# Table of band gaps for crystals that contain magnesium

6 crystals that contain magnesium listed. Their band gaps were calculated with PBE+D2, run in Quantum ESPRESSO. Note on geometry. Relaxed earlier with PBEsol, a different method. Mean atomic mass here is a formula value, not an output of the runs.

```json
[
  {"crystal": "MgAl4 (P-1)", "mean atomic mass (u)": 26, "band gap (eV)": 0.00},
  {"crystal": "MgCu2SnTe4 (I-4)", "mean atomic mass (u)": 98, "band gap (eV)": 0.00},
  {"crystal": "MgMnSb2 (P4/nmm)", "mean atomic mass (u)": 81, "band gap (eV)": 0.00},
  {"crystal": "Mg3TeO6 (R-3)", "mean atomic mass (u)": 30, "band gap (eV)": 3.13},
  {"crystal": "MgTiO3 (R-3)", "mean atomic mass (u)": 24, "band gap (eV)": 3.65},
  {"crystal": "MgO (rock salt)", "mean atomic mass (u)": 20, "band gap (eV)": 4.78}
]
```

Of these crystals, 3 contain oxygen. Their band gaps average 3.85 eV, against 0.00 eV for the others. Crystals with a larger band gap mostly have a lower mean atomic mass. Not without exceptions. Compare Mg3TeO6 and MgAl4. Mg3TeO6 has the larger band gap, 3.13 eV against 0.00 eV. But its mean atomic mass is higher, 30 u against 26 u.